### Calculated maximum atomic spin moment, volume per atom and formation energy for crystals of space group R-3

The table below lists the maximum atomic spin moment, volume per atom and formation energy of 10 crystals of space group R-3, as calculated with PBE+U in VASP.

```
crystal,max. spin moment of an atom (μB),volume per atom (Å³),formation energy (eV/atom)
FeAg2C2O6,3.77,11.8,-1.37
VAlO3,1.85,9.7,-2.96
MnAg8O6,3.31,13.9,-0.53
NiSnC2O6,1.81,11.7,-1.69
Ca6Co3RhO12,3.04,12.0,-2.36
ZrFeO3,3.75,12.2,-2.89
MnSnB2O6,4.66,10.5,-2.50
Na2FeC2O6,3.76,11.2,-1.96
MgMn3O7,3.16,11.4,-2.06
CaMn3O7,3.16,12.8,-2.16
```

Sorting the crystals by maximum atomic spin moment gives no recognizable order in the formation energy.